Calculated ionisation energy, band gap and electron affinity of sheets that contain selenium

For 6 sheets that contain selenium, the ionisation energy, band gap and electron affinity listed here come from calculations with revPBE+D3(BJ), carried out in CP2K. The structures themselves were not optimized in this step but had already been relaxed with PBE+D3(BJ).

```json
[
  {"crystal": "BiSb3Te4Se2", "form": "2 layers", "ionisation energy (eV)": 4.79, "band gap (eV)": 0.48, "electron affinity (eV)": 4.311},
  {"crystal": "BiSbSe3", "form": "2 layers", "ionisation energy (eV)": 5.29, "band gap (eV)": 0.51, "electron affinity (eV)": 4.779},
  {"crystal": "GeAsSe", "form": "single layer", "ionisation energy (eV)": 5.55, "band gap (eV)": 1.93, "electron affinity (eV)": 3.619},
  {"crystal": "In6Te2Se3S", "form": "single layer", "ionisation energy (eV)": 5.71, "band gap (eV)": 1.63, "electron affinity (eV)": 4.098},
  {"crystal": "GaSe", "form": "single layer", "ionisation energy (eV)": 5.77, "band gap (eV)": 2.09, "electron affinity (eV)": 3.679},
  {"crystal": "GeSnSe4", "form": "single layer", "ionisation energy (eV)": 5.80, "band gap (eV)": 0.29, "electron affinity (eV)": 5.512}
]
```

The ionisation energy and the band gap show no clear connection in this table. Although GaSe and GeSnSe4 share almost the same ionisation energy, namely 5.77 eV and 5.80 eV, they differ markedly in band gap, with 2.09 eV and 0.29 eV. The ionisation energy spans a range from 4.79 eV for BiSb3Te4Se2 up to 5.80 eV for GeSnSe4.